Computed change in volume per atom and distance to the site's neighbours across point defects in crystals that contain nitrogen

We report here the change in volume per atom and distance to the site's neighbours of 11 point defects in crystals that contain nitrogen. Each value comes from an r2SCAN calculation run in the unnamed code.

```
crystal     crystal structure                      defect  change in volume (%)  mean distance to neighbours (Å)
CaPdBN                 P4/nmm   O-doped, cell of 32 atoms                  -0.5                             1.38
BaHfN2                 P4/nmm  In-doped, cell of 32 atoms                   0.4                             2.27
MgCN2                P6_3/mmc                       25% B                   0.5                             1.33
Ta2NbN3                   R32  Hf-doped, cell of 24 atoms                   0.8                             2.26
MoN                    P6_3mc                    12.5% Ir                   1.1                             2.26
Ba6NO3F2                 C2/m  Cs-doped, cell of 36 atoms                   1.4                             3.03
InAlN2                  I-42d  Pb-doped, cell of 32 atoms                   1.5                             2.28
Zr2SN2               P6_3/mmc                      25% As                   1.6                             3.16
HfN                 rock salt  Pt-doped, cell of 32 atoms                   2.0                             2.43
ZrHf2Ta3N6               P3m1   S-doped, cell of 48 atoms                   2.0                             2.38
InN                  wurtzite                     4.17% S                   2.4                             2.51
```

When the crystals are compared pairwise, the one with the larger change in volume per atom mostly has the larger distance to the site's neighbours too. Not every pair follows the rule. For S-doped ZrHf2Ta3N6 the change in volume per atom is 2.0 % and for Cs-doped Ba6NO3F2 it is 1.4 %, yet the distance to the site's neighbours of S-doped ZrHf2Ta3N6 (2.38 Å) is smaller than that of Cs-doped Ba6NO3F2 (3.03 Å).

A further exception appears for InN with 4.17% S and Zr2SN2 with 25% As. Here InN with 4.17% S has a larger change in volume per atom, 2.4 % compared with 1.6 %, but a distance to the site's neighbours that is smaller, 2.51 Å compared with 3.16 Å. Among these crystals, InN with 4.17% S has the largest change in volume per atom (2.4 %), while O-doped CaPdBN has the smallest (-0.5 %).